Listed below are 14 crystals that contain lithium, each with its Poisson's ratio, formation energy and elastic constant C13, all calculated with SevenNet-0 as implemented in SevenNet 0.13.0.

| crystal | structure | Poisson's ratio | formation energy (eV/atom) | C13 (GPa) |
|---|---|---|---|---|
| Li2TaSbO6 | R3 | 0.220 | -2.218 | 89 |
| Li2Ta3NbAg2O12 | R3 | 0.312 | -2.307 | 68 |
| Li7TiO6 | R3 | 0.289 | -2.069 | 51 |
| LiAgF2 | P4/mmm | 0.411 | -1.780 | 48 |
| LiPbBO4 | I-4 | 0.293 | -1.680 | 44 |
| LiRuN | P6_3mc | 0.376 | -0.130 | 36 |
| LiTaSe2 | P6_3/mmc | 0.328 | -0.978 | 28 |
| LiAgO | I4/mmm | 0.311 | -1.036 | 26 |
| Li2F | CdI2 type | 0.376 | -1.818 | 23 |
| LiBiTe2 | R-3m | 0.287 | -0.564 | 22 |
| LiAgO | P4/mmm | 0.299 | -0.936 | 19 |
| NaLiI6O16 | P-4 | 0.351 | -0.643 | 13 |
| NaLiHg | P-6m2 | 0.288 | -0.188 | 7 |
| LiInO | P4/mmm | 0.298 | -1.145 | 2 |

The formation energy and the Poisson's ratio show no discernible correlation here. Of the crystals in the table, 8 contain oxygen. Their mean Poisson's ratio is 0.297, while that of the remaining crystals is 0.344.